This table reports calculated ionisation energy and band gap for 9 films with (100) faces. All values come from PBEsol calculations performed in SIESTA. Prior to these calculations, all structures were relaxed with HSE06.

```
crystal           crystal structure    film  ionisation energy (eV)  band gap (eV)
Zn3Hg2Se5(100)                 Imm2   8.2 Å                     5.7           1.43
CdAg2SiTe4(100)               I-42m  12.5 Å                     5.3           1.00
Ag2SiSe3(100)                Cmc2_1  12.0 Å                     5.3           1.24
GaAg2BS4(100)                   I-4   5.5 Å                     5.2           1.66
InAg2BS4(100)                   I-4  11.1 Å                     5.0           1.33
MgSn2Pb2Se5(100)               Imm2   8.3 Å                     4.4           1.06
LaZnPO(100)                  P4/nmm  10.0 Å                     3.8           1.05
Sr2MgSb2(100)                Cmc2_1   4.7 Å                     3.4           0.75
BaY2NiO5(100)                  Immm   7.5 Å                     3.2           0.45
```

The highest ionisation energy in the table belongs to Zn3Hg2Se5(100), with 5.7 eV. At the other end of the range lies BaY2NiO5(100), with 3.2 eV. For most pairs of crystals in the table, the one with the larger band gap also has the higher ionisation energy. One departure from the trend concerns InAg2BS4(100) and CdAg2SiTe4(100). With 1.33 eV against 1.00 eV, InAg2BS4(100) has the larger band gap, but its ionisation energy (5.0 eV) is lower than that of CdAg2SiTe4(100) (5.3 eV). Crystals that contain silver, 4 in number, show a mean ionisation energy of 5.2 eV, while the others show 4.1 eV.